Crystals that contain nitrogen and their calculated volume per atom and density

For 15 crystals that contain nitrogen, the volume per atom and density were computed at the PBE level with VASP. The results are collected in the table. The mean atomic mass is not a result of the calculations but follows directly from the formula.

| crystal | volume per atom (Å³) | mean atomic mass (u) | density (g/cm³) |
|---|---|---|---|
| Hf2NbN2 (P6/mmm) | 23.9 | 96 | 6.64 |
| MgSi3N (Pm) | 16.3 | 25 | 2.50 |
| Zr3AlN3 (P6_3/m) | 13.3 | 49 | 6.11 |
| ZnSi2N (P3m1) | 13.3 | 34 | 4.24 |
| Y2AsN (P4/mmm) | 20.1 | 67 | 5.51 |
| YPtC2N2 (P-1) | 16.4 | 56 | 5.67 |
| Ge3N (P-4m2) | 17.9 | 58 | 5.36 |
| Al3Ga3N2 (P-3m1) | 13.3 | 40 | 4.96 |
| AlN (I-43m) | 13.1 | 20 | 2.59 |
| Si3C3N8 (P-6) | 8.3 | 17 | 3.31 |
| Ga4AsN3 (Pm) | 14.3 | 49 | 5.73 |
| Na2N (CdI2 type) | 20.4 | 20 | 1.62 |
| VAl2N3 (P2_1/m) | 8.5 | 24 | 4.76 |
| Os3N (P6_3/mmc) | 13.4 | 146 | 18.06 |
| Ga3As2N (P-3m1) | 16.2 | 62 | 6.36 |

The highest density in the table is found for Os3N (18.06 g/cm³), the lowest for Na2N (1.62 g/cm³). The mean atomic mass is mostly higher where the density is higher. An exception is formed by Zr3AlN3 and Y2AsN: the density of Zr3AlN3 (6.11 g/cm³) is higher than that of Y2AsN (5.51 g/cm³), yet its mean atomic mass (49 u) is lower than that of Y2AsN (67 u). Heavier atoms are found in Y2AsN than in Zr3AlN3, yet Y2AsN has the lower density. The reason lies in the volume per atom, which is 20.1 Å³ for Y2AsN and 13.3 Å³ for Zr3AlN3. As density equals mean atomic mass over volume per atom, the larger volume of Y2AsN decides the comparison.